## Calculated minimum direct gap and volume per atom for crystals that contain rubidium

For 6 crystals that contain rubidium we calculated the minimum direct gap and volume per atom with PBEsol in GPAW, and the table collects those values. The mean atomic mass isn't something we calculated. It follows directly from the formula.

| crystal | structure | minimum direct gap (eV) | volume per atom (Å³) | mean atomic mass (u) |
|---|---|---|---|---|
| Rb2PtTe2 | Immm | 1.4 | 34.1 | 124.2 |
| Rb2GeS3 | C2/m | 2.3 | 30.0 | 56.6 |
| Rb2CuAsCl6 | P-3m1 | 1.4 | 25.4 | 52.2 |
| RbAgO | I4/mmm | 1.5 | 23.9 | 69.8 |
| RbO | P6_3/mmc | 2.3 | 20.5 | 50.7 |
| RbMg2TlF6 | P4/mmm | 4.6 | 13.5 | 45.2 |

If you sort by mean atomic mass, the minimum direct gap mostly goes down, so a higher mean atomic mass tends to come with a smaller minimum direct gap. If you compare RbAgO with Rb2CuAsCl6, it goes against the trend. RbAgO has the higher mean atomic mass (69.8 u against 52.2 u), and still its minimum direct gap (1.5 eV) is larger than that of Rb2CuAsCl6 (1.4 eV).